The table lists the mean nearest-neighbour distance and density of 9 crystals of space group Pm, calculated with PET-OMat-S in UPET. The mean atomic mass is not a calculated result. It follows from the chemical formula.

\begin{tabular}{lrrr}
\hline
crystal & mean atomic mass (u) & mean nearest-neighbour distance (Å) & density (g/cm³) \\
\hline
Pd2Pt6Si7Ge & 103.28 & 2.44 & 11.10 \\
Mg3Zn5Cd2Te10 & 95.03 & 2.73 & 4.88 \\
In4SbAsP2 & 89.74 & 2.63 & 5.02 \\
GaIn2Te2S2 & 88.38 & 2.61 & 4.85 \\
NiIrSiGe & 87.91 & 2.40 & 10.22 \\
FeMoSbP & 76.13 & 2.42 & 8.02 \\
GaSbAsN & 70.10 & 2.19 & 5.80 \\
Zr3CoNi4Si4 & 56.64 & 2.42 & 6.68 \\
TiNi2PdSi4 & 48.00 & 2.39 & 5.74 \\
\hline
\end{tabular}

Mg3Zn5Cd2Te10 has the largest mean nearest-neighbour distance in the table (2.73 Å), and GaSbAsN has the smallest mean nearest-neighbour distance (2.19 Å). For most crystals, the higher the mean atomic mass, the larger the mean nearest-neighbour distance. Pd2Pt6Si7Ge and In4SbAsP2 go against this. Pd2Pt6Si7Ge has the higher mean atomic mass (103.28 u against 89.74 u), yet its mean nearest-neighbour distance, 2.44 Å, is smaller than that of In4SbAsP2, 2.63 Å.